We ran MACE-MPA-0 calculations in MACE 0.3.16 for 12 crystals that contain aluminium and report their bulk modulus, density and Debye temperature in the following table.

```
crystal	bulk modulus (GPa)	density (g/cm³)	elastic Debye temperature (K)
TaAlCoRh (P4mm)	219	11.0	385.1
Zr2AlBiTe2 (P-4m2)	79	7.8	290.3
TiTaAl4 (Imma)	141	5.9	467.6
Sc2AlGa2N5 (R-3m)	215	5.3	705.4
AlGa2In2Sb3As2 (Cm)	48	5.1	227.0
AlGaIn3As5 (R3m)	55	5.0	238.3
Al2Ag2SO3 (C2)	74	4.8	308.9
TiNb3Al12 (Im-3m)	119	4.3	434.2
AlCoNO (Pmc2_1)	122	4.2	473.6
ZrAl3 (Cu3Au type)	106	4.2	493.3
Al4SiO8 (C2/m)	187	3.4	863.4
MgAl7 (P-6m2)	71	2.6	332.5
```

In most cases, the crystal with the higher Debye temperature also has the higher bulk modulus. Against the tendency, the bulk modulus of ZrAl3 is lower than that of TaAlCoRh (106 GPa against 219 GPa), even though ZrAl3 has the higher Debye temperature (493.3 K against 385.1 K).

The tendency also fails for MgAl7 and Zr2AlBiTe2. Although the Debye temperature of MgAl7 (332.5 K) is higher than that of Zr2AlBiTe2 (290.3 K), the bulk modulus of MgAl7 (71 GPa) is lower than that of Zr2AlBiTe2 (79 GPa). Al4SiO8 has the highest Debye temperature in the table, 863.4 K, and AlGa2In2Sb3As2 the lowest, 227.0 K.